## Maximum shift of a host atom and maximum gap near the Fermi level of point defects in crystals that contain gallium

Below are maximum shift of a host atom and maximum gap near the Fermi level of 17 point defects in crystals that contain gallium. We calculated them with VASP 6.6.1 at the PBE level.

```
crystal     crystal structure                                                                                       defect  max. shift of a host atom (Å)  max. gap near the Fermi level (eV)
GaAlN2                   P3m1                                                             O interstitial, cell of 49 atoms                          0.542                                2.69
AlGaO3                   C2/m                                          O vacancy (next to 2 Al and 1 Ga), cell of 29 atoms                          0.151                                2.62
AlGa3O6                    Cm                                            Al-on-Ga antisite (site 1 of 3), cell of 30 atoms                          0.083                                2.52
AlGa2InO6                  R3                                                            Li interstitial, cell of 41 atoms                          0.304                                2.38
GaN                  wurtzite                                                                  N vacancy, cell of 35 atoms                          0.051                                2.05
AlGa2N3                 I-4m2                                                   N vacancy (next to 4 Ga), cell of 29 atoms                          0.132                                1.91
Al2GaP3                    Cm                                            Ga-on-Al antisite (site 4 of 4), cell of 24 atoms                          0.009                                1.69
Al3Ga2InN6                 Cm                                                   Ga vacancy (site 1 of 2), cell of 35 atoms                          0.285                                1.33
ScAlGa2N4                 R3m  Al-on-Ga antisite (site 1 of 2), +0.8% biaxial strain in the (0001) plane, cell of 32 atoms                          0.043                                1.25
Sc2GaN3                  Immm                                                          Ga-on-Sc antisite, cell of 30 atoms                          0.058                                1.12
Al5GaP6                    Cm                                                    P vacancy (site 5 of 6), cell of 35 atoms                          0.223                                0.99
Al3GaSb2P2              P-4m2                                                          Al-on-Ga antisite, cell of 32 atoms                          0.009                                0.86
AlGa2In3P6               P3m1                                            Ga-on-In antisite (site 3 of 3), cell of 36 atoms                          0.173                                0.73
GaP                      R-3m                                                           Ga-on-P antisite, cell of 28 atoms                          0.105                                0.45
Al2GaBAs4                  Pm                                                   As vacancy (site 4 of 4), cell of 31 atoms                          0.680                                0.42
Al3GaAs2P2               Pmm2                                             P-on-Al antisite (site 2 of 3), cell of 32 atoms                          0.105                                0.37
Ga2AsP                    R3m                                                          Ga-on-As antisite, cell of 28 atoms                          0.081                                0.30
```

Of all entries, the O interstitial in GaAlN2 has the largest maximum gap near the Fermi level, 2.69 eV. The Ga-on-As antisite in Ga2AsP has the smallest one, 0.30 eV. Sorting by maximum gap near the Fermi level does not bring any clear order into the maximum shift of a host atom. The 3 crystals that contain oxygen have a mean maximum gap near the Fermi level of 2.51 eV. The others average 1.15 eV.